## Results for crystals of space group I-4m2: effective hole mass and density

Below are effective hole mass and density of 16 crystals of space group I-4m2, all computed with r2SCAN using VASP.

| crystal | hole mass (mₑ) | density (g/cm³) |
|---|---|---|
| Y2VPO8 | 4.457 | 4.2 |
| SiGeSn2O8 | 2.714 | 5.8 |
| LiLaNb2O7 | 1.518 | 5.0 |
| LiLaV2O7 | 1.342 | 4.6 |
| Y2CuPSe2 | 1.128 | 4.2 |
| Al2CuAsSe2 | 0.449 | 4.4 |
| Al2GaIn2N5 | 0.447 | 5.6 |
| Ga2CuPS2 | 0.405 | 4.3 |
| Zn2CdS3 | 0.401 | 4.4 |
| Ga4InN5 | 0.338 | 6.3 |
| Mg3Hg2Te5 | 0.321 | 5.4 |
| CsLiAu2Cl6 | 0.198 | 4.3 |
| In2BP3 | 0.194 | 4.5 |
| Si4Ge5Sn | 0.137 | 4.3 |
| Al2GaBiAs2 | 0.118 | 5.2 |
| AlGa2Sb3 | 0.108 | 5.1 |

With almost equal effective hole masses of 0.449 mₑ and 0.447 mₑ, Al2CuAsSe2 and Al2GaIn2N5 still differ clearly in density: 4.4 g/cm³ against 5.6 g/cm³. In this set, the density does not follow the effective hole mass in any clear way. The 3 crystals that contain indium have a mean density of 5.5 g/cm³, the others one of 4.7 g/cm³.